Shear modulus, bulk modulus and longitudinal speed of sound of crystals that contain silicon

This entry gives shear modulus, bulk modulus and longitudinal speed of sound for 11 crystals that contain silicon. The values come from PET-OMat-S calculations in UPET 0.3.1.

| crystal | shear modulus (GPa) | bulk modulus (GPa) | longitudinal speed of sound (km/s) |
|---|---|---|---|
| Si6GeSn2C3 (Cm) | 46.2 | 88 | 6.08 |
| NaSi5 (P-42_1m) | 46.2 | 69 | 7.29 |
| Pt3SiGe (Cmcm) | 53.5 | 177 | 4.17 |
| TiSiC2 (Pm) | 65.6 | 176 | 8.68 |
| Zr2Si3GeN8 (R-3m) | 67.1 | 229 | 7.93 |
| Ni7RuSi4 (C2/m) | 73.0 | 206 | 6.30 |
| Ni3RuSi2Ge2 (Pm) | 73.1 | 161 | 5.90 |
| ZrHf2Si3N8 (P1) | 76.0 | 157 | 6.35 |
| HfTi2MoSi4 (Pm) | 89.3 | 160 | 6.51 |
| Hf3VSi8 (C222) | 95.3 | 142 | 6.07 |
| TaVSi4 (P6_222) | 124.9 | 178 | 7.07 |

Sorting by longitudinal speed of sound does not put the bulk modulus in any clear order. For longitudinal speed of sound, the top value is 8.68 km/s, for TiSiC2. The bottom value is 4.17 km/s, for Pt3SiGe.